For 7 crystals of three elements, mean nearest-neighbour distance, formation energy and density were calculated with PET-OMat-S, using UPET. The table gives the results. The mean atomic mass is not a calculated result. It follows from the formula.

| crystal | mean nearest-neighbour distance (Å) | formation energy (eV/atom) | mean atomic mass (u) | density (g/cm³) |
|---|---|---|---|---|
| Fe2WB4 (Immm) | 1.9422 | −0.34 | 48 | 9.66 |
| Mn3PtN (P-4m2) | 2.1551 | −0.40 | 75 | 9.84 |
| CoPdGe2 (P2_1) | 2.4458 | −0.22 | 78 | 9.00 |
| MgHgSe2 (P6_3mc) | 2.6334 | −0.71 | 96 | 5.52 |
| SrSn2P2 (P-3m1) | 2.7592 | −0.33 | 77 | 4.65 |
| Ge3Se2S (Immm) | 2.7673 | −0.20 | 68 | 5.16 |
| Lu2Al3Fe (R-3m) | 2.7982 | −0.40 | 81 | 7.39 |

The density ranges from 4.65 g/cm³ for SrSn2P2 to 9.84 g/cm³ for Mn3PtN. The table shows a tendency: a larger mean nearest-neighbour distance goes mostly with a lower density. Lu2Al3Fe and SrSn2P2 go against this. Lu2Al3Fe has the larger mean nearest-neighbour distance (2.7982 Å against 2.7592 Å), yet its density is higher: 7.39 g/cm³ against 4.65 g/cm³. The mean nearest-neighbour distance of Ge3Se2S (2.7673 Å) hardly differs from that of Lu2Al3Fe (2.7982 Å). Their density, at 5.16 g/cm³ and 7.39 g/cm³, differs a good deal.